The table lists formation energy and shear modulus for 8 crystals that contain cobalt. All values were calculated with PBE in SIESTA.

```
crystal                formation energy (eV/atom)  shear modulus (GPa)
TaCo2Ru (P4/mmm)                          -0.1976                  126
TiCo2Hg (Heusler)                         -0.1249                   45
CoPtSi2 (Pmc2_1)                          -0.6065                   94
CoPtSi (half-Heusler)                     -0.4465                   69
NbCoRu2 (P4/mmm)                          -0.1304                  120
CoPt3Si4 (Pm)                             -0.6244                   80
Al2Co (Cmmm)                              -0.3279                   64
Co3PtSi4 (R3)                             -0.4994                   82
```

There is no clear pattern between the shear modulus and the formation energy in this data. The shear modulus spans from 45 GPa for TiCo2Hg to 126 GPa for TaCo2Ru.